Calculated minimum direct gap and effective electron mass of crystals of space group R32

Collected here are the minimum direct gap and effective electron mass of 10 crystals of space group R32, as obtained from r2SCAN calculations in VASP. Structural relaxation had already been done with PBEsol, and the calculations use those structures.

| crystal | minimum direct gap (eV) | electron mass (mₑ) |
|---|---|---|
| MgGeO3 | 3.8 | 0.326 |
| LaYAl2O6 | 5.2 | 1.248 |
| MgSiO3 | 6.2 | 0.391 |
| ZnSnO3 | 1.8 | 0.217 |
| LaIn2BiO6 | 2.4 | 0.647 |
| ScGaO3 | 4.6 | 0.479 |
| MgSnO3 | 3.0 | 0.288 |
| SrTiAl2O6 | 2.2 | 1.519 |
| Sc2ZrPbO6 | 2.8 | 0.764 |
| SrZrAl2O6 | 4.1 | 2.422 |

No clear relation between effective electron mass and minimum direct gap appears in this table. The effective electron mass decreases steadily through MgSiO3 0.391 mₑ, MgGeO3 0.326 mₑ, MgSnO3 0.288 mₑ, where a single element descends its group. Taken on their own, the 3 crystals that contain aluminium give a mean effective electron mass of 1.730 mₑ, against 0.445 mₑ for the rest.